### Calculated density of states near the Fermi level, change in volume per atom and distance to the site's neighbours of point defects in crystals that contain gallium

The following table holds calculated density of states near the Fermi level, change in volume per atom and distance to the site's neighbours for 13 point defects in crystals that contain gallium. The calculations used PBEsol and were run in VASP 6.6.1.

| crystal | crystal structure | defect | DOS within 0.4 eV of the Fermi level (states/eV per atom) | change in volume (%) | mean distance to neighbours (Å) |
|---|---|---|---|---|---|
| Ga2SbAs | P3m1 | 25% S | 0.203 | 0.34 | 2.5095 |
| Ga2In2Sb3P | R3m | 8.33% S | 0.115 | -1.08 | 2.5372 |
| GaB5As3P3 | P3m1 | Zn-doped, cell of 36 atoms | 0.060 | 2.82 | 2.2568 |
| Zn2GaCuSe4 | R3m | 25% Al, +1% biaxial strain in the (0001) plane | 0.302 | 5.24 | 2.4751 |
| AlGa2AsN2 | P3m1 | Si-doped, cell of 24 atoms | 0.115 | 5.78 | 2.2665 |
| AlGaAu | I-4m2 | 12.5% Ag, +4.5% biaxial strain in the (001) plane | 0.301 | 0.24 | 2.6522 |
| LaGa2 | Cmmm | 12.5% Y, −2.4% biaxial strain in the (11-20) plane | 0.585 | -0.66 | 3.2163 |
| Ga3SbAsP | P3m1 | Si-doped, cell of 24 atoms | 0.092 | -2.85 | 2.3738 |
| Li2GaAu | F-43m | 25% Pb | 0.271 | 5.85 | 2.8511 |
| AlGaBi2 | P3m1 | 25% Si, +2% biaxial strain in the (0001) plane | 0.207 | -0.78 | 2.7564 |
| Ga2InBi2Sb | P3m1 | Ge-doped, cell of 24 atoms | 0.153 | 0.93 | 2.7971 |
| GaPd5As | P4/mmm | Cd-doped, cell of 28 atoms | 0.217 | 1.15 | 2.8132 |
| ScGaSb2 | R-3m | 14.3% Zn | 0.654 | -0.45 | 2.8035 |

No tendency connects the distance to the site's neighbours with the change in volume per atom among these crystals. Similar distances to the site's neighbours, 2.8511 Å and 2.8132 Å, go with clearly different changes in volume per atom in Li2GaAu with 25% Pb and Cd-doped GaPd5As: 5.85 % and 1.15 %. Averaged over the 5 crystals that contain antimony, the change in volume per atom is -0.62 %. Over the remaining crystals it is 2.46 %. Of the crystals in the table, Li2GaAu with 25% Pb has the largest change in volume per atom, 5.85 %, and Si-doped Ga3SbAsP the smallest change in volume per atom, -2.85 %.